### Worked example: density, formation energy and maximum atomic spin moment of crystals of space group Imm2

The table below lists the density, formation energy and maximum atomic spin moment of 8 crystals of space group Imm2, all calculated with PBEsol in VASP.

```
crystal        density (g/cm³)  formation energy (eV/atom)  max. spin moment of an atom (μB)
HfTi2WO8                  7.29                       −2.92                               0.6
ZrNbCrN3                  7.44                       −1.21                               2.3
Mg4Cr4P4Br3Cl             3.07                       −0.30                               3.6
CrMo2CN2                  8.23                       −0.27                               2.2
FeCoNiPt                 12.85                       −0.07                               2.7
FeNiPd                    9.99                       −0.03                               2.9
Ni2PdPt2                 15.35                        0.00                               0.8
Fe2CoNi                   8.95                        0.05                               2.1
```

Of all the crystals listed, Mg4Cr4P4Br3Cl has the largest maximum atomic spin moment, 3.6 μB, while HfTi2WO8 has the smallest, 0.6 μB. Plotting maximum atomic spin moment against density for this table would show a scatter without a clear trend. The 3 crystals that contain chromium have a mean maximum atomic spin moment of 2.7 μB. For the others, the mean is 1.8 μB.